The following table holds results for 15 crystals of space group Pm that contain molybdenum, namely their formation energy and mean nearest-neighbour distance. These were computed with PBEsol in VASP. Unlike the other columns, the mean atomic mass needs no calculation, since it is fixed by the formula alone.

```
crystal	formation energy (eV/atom)	mean nearest-neighbour distance (Å)	mean atomic mass (u)
Ru3Mo3P2	-0.17	2.42	81.63
WMoSi3Ge	-0.42	2.59	72.78
MoSnO5	-1.74	1.88	42.09
W2Mo2Si7Ge	-0.47	2.59	69.07
NiPt4WMoSi5	-0.50	2.43	104.94
ZrPt4MoSi6	-0.72	2.45	94.67
CrMoBiSb3	0.22	2.71	120.37
Ti2PtMoSi4	-0.55	2.47	62.39
Zr2HfMoC2N2	-0.78	2.24	63.62
NbPt4W6Mo	-0.05	2.68	172.68
HfTa2WMo2C6	-0.36	2.16	82.35
Mo2SiGe3	-0.31	2.56	72.98
Zr3VRuMoSi3	-0.79	2.58	67.32
Ni2Mo2SiGe3	-0.18	2.39	69.41
Ni3Ag3Mo2	0.37	2.53	86.45
```

The highest formation energy in the table belongs to Ni3Ag3Mo2 (0.37 eV/atom), and the lowest to MoSnO5 (−1.74 eV/atom). The formation energy mostly follows the mean atomic mass, so that a higher mean atomic mass tends to come with a higher formation energy. Ni2Mo2SiGe3 and ZrPt4MoSi6 are one counterexample. The mean atomic mass of ZrPt4MoSi6 (94.67 u) is higher than that of Ni2Mo2SiGe3 (69.41 u), but the formation energy of ZrPt4MoSi6 (−0.72 eV/atom) is lower than that of Ni2Mo2SiGe3 (−0.18 eV/atom). The comparison of NiPt4WMoSi5 with Ru3Mo3P2 gives a further exception. Although NiPt4WMoSi5 reaches a higher mean atomic mass of 104.94 u, compared with 81.63 u for Ru3Mo3P2, its formation energy (−0.50 eV/atom) is lower than that of Ru3Mo3P2 (−0.17 eV/atom).